### Gallium-doped crystals that contain selenium: distance to the site's neighbours and substitution energy

The distance to the site's neighbours and substitution energy below are computed values. We got them with PBE in VASP 6.6.1, for 8 gallium-doped crystals that contain selenium.

| crystal | crystal structure | defect | mean distance to neighbours (Å) | substitution energy (eV) |
|---|---|---|---|---|
| ZnCdSeS | R3m | Ga-doped, cell of 28 atoms | 2.5480 | 0.9 |
| MgZnSe2 | R-3m | Ga-doped, cell of 28 atoms | 2.7087 | 0.2 |
| Zn6SeS5 | P3m1 | Ga-doped, cell of 36 atoms | 2.5006 | 1.5 |
| ZnHgTeSe | R3m | Ga-doped, cell of 28 atoms | 2.7481 | 0.6 |
| Sn3Se4S2 | – | Ga-doped, sheet, cell of 27 atoms | 2.5991 | 0.7 |
| ZnHgSe2 | P3m1 | Ga-doped, cell of 32 atoms | 2.5563 | 0.7 |
| Zn5SeS4 | I-4 | Ga-doped, cell of 30 atoms | 2.5024 | 1.5 |
| Sn2Se3S | – | Ga-doped, sheet, cell of 36 atoms | 2.6444 | 0.7 |

There are 5 crystals here that contain sulfur. On average their substitution energy is 1.1 eV, against 0.5 eV for the remaining ones. The distance to the site's neighbours and the substitution energy mostly pull in opposite directions. The crystals with the larger distance to the site's neighbours tend to have the lower substitution energy. But look at Ga-doped ZnHgTeSe and Ga-doped MgZnSe2. Ga-doped ZnHgTeSe has the larger distance to the site's neighbours, 2.7481 Å against 2.7087 Å. Yet its substitution energy is higher: 0.6 eV against 0.2 eV. The defects are neutral. Their energies are for atoms exchanged with the pure elements.